# A table of calculated basal-plane product of resistivity and mean free path and basal-plane Drude plasma energy for crystals of two elements

Calculations with LDA in FLEUR gave the basal-plane product of resistivity and mean free path and basal-plane Drude plasma energy for 16 crystals of two elements, which are tabulated below. The calculations were carried out on structures relaxed with PBEsol.

```
crystal         basal-plane product of resistivity and mean free path (×10⁻¹⁶ Ω m²)  basal-plane Drude plasma energy (eV)
AlIn (P4/mmm)                                                                 6.211                                  11.3
AgAu (P4/mmm)                                                                 9.151                                   8.3
LiAg (R-3m)                                                                   7.986                                   8.3
CuPt (R-3m)                                                                   6.547                                   7.9
NbRh (P4/mmm)                                                                 5.664                                   7.7
AgPt (P4/mmm)                                                                 6.672                                   7.7
NiW (P4/mmm)                                                                  5.327                                   7.2
CuIr (WC type)                                                                5.857                                   6.7
AlCu (WC type)                                                               12.544                                   6.3
ZrAl (P4/mmm)                                                                 8.397                                   5.7
ZnNi (P4/mmm)                                                                12.937                                   5.5
TiAl (P4/mmm)                                                                 7.997                                   5.1
TaAl (P4/mmm)                                                                15.921                                   4.7
MoC (WC type)                                                                15.156                                   4.4
ZrH2 (I4/mmm)                                                                19.849                                   3.7
WC (WC type)                                                                 22.994                                   3.4
```

The basal-plane Drude plasma energy ranged from 3.4 eV for WC to 11.3 eV for AlIn. The data showed a general tendency for the basal-plane Drude plasma energy to be lower where the basal-plane product of resistivity and mean free path was larger. The tendency did not hold for AgAu compared with CuIr: with a larger basal-plane product of resistivity and mean free path (9.151 ×10⁻¹⁶ Ω m² against 5.857 ×10⁻¹⁶ Ω m²), AgAu had a higher basal-plane Drude plasma energy, 8.3 eV against 6.7 eV. The basal-plane Drude plasma energy of LiAg (8.3 eV) and that of TiAl (5.1 eV) differed clearly, although their basal-plane product of resistivity and mean free path was nearly the same, at 7.986 ×10⁻¹⁶ Ω m² and 7.997 ×10⁻¹⁶ Ω m². The mean basal-plane Drude plasma energy was 8.1 eV among the 3 crystals that contain silver and 6.1 eV among the others.